### Density and maximum atomic spin moment calculated for crystals that contain vanadium

In this example, 7 crystals that contain vanadium are compared. Their density and maximum atomic spin moment were calculated with PBE+rVV10L, using VASP. No calculation is needed for the mean atomic mass, since it follows from the formula of each crystal.

\begin{tabular}{lrrr}
\hline
crystal & density (g/cm³) & mean atomic mass (u) & max. spin moment of an atom (μB) \\
\hline
VWSi (half-Heusler) & 8.5 & 87.6 & 1.0 \\
HfVSe4 (P4/mmm) & 7.0 & 90.9 & 1.9 \\
ZrV (CsCl type) & 6.3 & 71.1 & 1.9 \\
VMoSi (half-Heusler) & 5.8 & 58.3 & 1.2 \\
VC (WC type) & 5.6 & 31.5 & 0.6 \\
V3Ge4Sn (P-43m) & 4.8 & 70.3 & 1.0 \\
RbVF3 (cubic perovskite) & 4.3 & 38.7 & 2.6 \\
\hline
\end{tabular}

The mean atomic mass does not follow the maximum atomic spin moment in any clear way for the crystals listed here. The maximum atomic spin moment ranges from 0.6 μB for VC to 2.6 μB for RbVF3.